For 7 crystals that contain barium I calculated the elastic constant C44 and formation energy with MACE-MPA-0, running the calculations in MACE 0.3.16. The table lists the results.

```
crystal	structure	C44 (GPa)	formation energy (eV/atom)
Ba4Sb3	I-43d	3	-1.037
BaSc2B2O7	R32	9	-3.129
Ba5Si3	I4/mcm	14	-0.334
Ba2SrRuO6	R-3	23	-2.253
Ba3In2O6	I4/mmm	35	-2.274
PaBa2NdO6	Fm-3m	37	-3.401
BaNi2AsP	P4mm	42	-0.653
```

Of all the crystals here, Ba5Si3 has the highest formation energy (-0.334 eV/atom) and PaBa2NdO6 the lowest formation energy (-3.401 eV/atom). Knowing the elastic constant C44 of a crystal in this table tells little about its formation energy. I split the table into the 4 crystals that contain oxygen and the others. The mean formation energy is -2.764 eV/atom for the first group and -0.675 eV/atom for the second.